Calculated maximum atomic spin moment and work function are given for 13 films that contain iron, using PBEsol as implemented in VASP. Before the present calculations, each structure was relaxed with PBE.

```
crystal         crystal structure                     film  max. spin moment of an atom (μB)  work function (eV)
Fe3Ni2(0001)                 R-3m                   12.3 Å                              3.03                 3.9
Ti2Fe(001)                      –  12 Å, Fe at the surface                              2.44                 4.2
Ti2V3Fe5(110)                   –  10 Å, Ti at the surface                              0.53                 4.3
MnFe2Ni(110)                 Pmmm                    4.1 Å                              3.71                 4.3
Fe3CoNi(0001)                   –   8 Å, Ni at the surface                              2.75                 4.4
Fe3CoPd(0001)                   –   8 Å, Pd at the surface                              2.87                 4.5
FeCoPd(100)                  I4mm                    5.8 Å                              2.99                 4.7
Fe2Ni(10-10)                P-3m1                    7.0 Å                              2.80                 4.8
FeRh(110)               CsCl type                    8.5 Å                              3.23                 4.9
FeRu(110)               CsCl type                   10.5 Å                              2.86                 4.9
FeO(101)                 P4_2/mmc                    9.9 Å                              3.24                 5.1
Fe3Ru2(110)                     –  10 Å, Ru at the surface                              2.45                 5.3
FeCuSe2(11-20)               P3m1                    5.9 Å                              2.55                 5.4
```

In this set, work function and maximum atomic spin moment appear unrelated. Maximum atomic spin moments range from 0.53 μB for Ti2V3Fe5(110) to 3.71 μB for MnFe2Ni(110).